### Crystals of space group I-4m2: calculated density and mean nearest-neighbour distance

Using the unnamed code with r2SCAN, I obtained density and mean nearest-neighbour distance for 12 crystals of space group I-4m2. These are listed in the table. I did not calculate the mean atomic mass. It is taken from the formula of each crystal.

| crystal | density (g/cm³) | mean nearest-neighbour distance (Å) | mean atomic mass (u) |
|---|---|---|---|
| PdGe | 8.746 | 2.5697 | 90 |
| Zr4CN2 | 6.758 | 2.2655 | 58 |
| RbMg2AsSe | 2.981 | 2.6749 | 58 |
| ZrTiO4 | 4.370 | 1.9830 | 34 |
| ZrTaV4 | 8.408 | 2.6606 | 79 |
| CsTlOs4O12 | 8.297 | 2.0270 | 72 |
| NbGaO4 | 5.172 | 1.9658 | 38 |
| TiVO4 | 4.079 | 1.9129 | 27 |
| RbCuAgBr4 | 3.916 | 2.6240 | 82 |
| Al3Ga5N8 | 5.105 | 1.9076 | 34 |
| In2GeTe2S2 | 5.538 | 2.7687 | 89 |
| SrCuAuGe2 | 8.208 | 2.7101 | 99 |

The mean atomic mass and the mean nearest-neighbour distance tend to rise together: a higher mean atomic mass usually comes with a larger mean nearest-neighbour distance. An exception is PdGe: its mean atomic mass (90 u) is higher than that of RbMg2AsSe (58 u), yet its mean nearest-neighbour distance (2.5697 Å) is smaller than that of RbMg2AsSe (2.6749 Å). Of all the crystals, In2GeTe2S2 has the largest mean nearest-neighbour distance, at 2.7687 Å, and Al3Ga5N8 has the smallest, at 1.9076 Å.